Each of the 9 point defects in crystals that contain nitrogen in the table was calculated with PBEsol in Quantum ESPRESSO, and the table gives the resulting defect formation energy and gap between filled and empty levels.

```
crystal     crystal structure                                      defect  defect formation energy (eV)  gap between filled and empty levels (eV)
Sc2AlGaN4                 I-4         Ga-on-Al antisite, cell of 32 atoms                          1.74                                      2.71
Zr3Si3N8                   R3            O interstitial, cell of 29 atoms                         -1.64                                      2.56
Si2GeN4                P2_1/m           Ge interstitial, cell of 29 atoms                          5.13                                      0.51
B2PN                      R3m           N-on-P antisite, cell of 52 atoms                         -2.16                                      0.42
AlBN2                      Pm                Al vacancy, cell of 31 atoms                          5.48                                      0.18
AlGa3In2N6                 Cm            N interstitial, cell of 25 atoms                          3.67                                      0.00
Si3N4                  P6_3/m           Li interstitial, cell of 29 atoms                          2.01                                      0.00
ScIn3N4                 Pm-3m  N vacancy (next to 6 In), cell of 31 atoms                          1.81                                      0.00
AlIn3N4                  P3m1   N vacancy (site 4 of 4), cell of 31 atoms                          1.51                                      0.00
```

Among the 3 crystals that contain indium, the gap between filled and empty levels averages 0.00 eV. For the remaining crystals, the average is 1.06 eV. Knowing the gap between filled and empty levels of a crystal in this set says little about its defect formation energy.

The defect energies are given for neutral defects, with atoms exchanged with the pure elements.